Density, volume per atom and band gap for a set of crystals of space group Cm

The density, volume per atom and band gap of 8 crystals of space group Cm were obtained from PBE+D3(BJ) calculations run in GPAW 26.7.0, and the results are tabulated here. The column of mean atomic mass was derived from the formulas alone.

```json
[
  {"crystal": "ReWS4", "density (g/cm³)": 8.0, "volume per atom (Å³)": 17.14, "band gap (eV)": 0.000, "mean atomic mass (u)": 83.05},
  {"crystal": "Hf4Se7S", "density (g/cm³)": 7.5, "volume per atom (Å³)": 23.88, "band gap (eV)": 0.291, "mean atomic mass (u)": 108.23},
  {"crystal": "Mo2TeSe3", "density (g/cm³)": 7.4, "volume per atom (Å³)": 20.78, "band gap (eV)": 0.653, "mean atomic mass (u)": 92.74},
  {"crystal": "Ta2PdSeS5", "density (g/cm³)": 6.8, "volume per atom (Å³)": 19.09, "band gap (eV)": 0.000, "mean atomic mass (u)": 78.62},
  {"crystal": "HfSn2Se4S2", "density (g/cm³)": 6.0, "volume per atom (Å³)": 24.40, "band gap (eV)": 0.296, "mean atomic mass (u)": 88.43},
  {"crystal": "SrZrC2I2", "density (g/cm³)": 5.2, "volume per atom (Å³)": 24.18, "band gap (eV)": 0.000, "mean atomic mass (u)": 76.11},
  {"crystal": "AlGa3O6", "density (g/cm³)": 5.2, "volume per atom (Å³)": 10.66, "band gap (eV)": 2.272, "mean atomic mass (u)": 33.21},
  {"crystal": "ZrMoS4", "density (g/cm³)": 4.7, "volume per atom (Å³)": 18.75, "band gap (eV)": 0.000, "mean atomic mass (u)": 52.57}
]
```

The 5 crystals that contain sulfur had a mean band gap of 0.117 eV, the others one of 0.975 eV. No clear relation between the band gap and the mean atomic mass was seen in this table.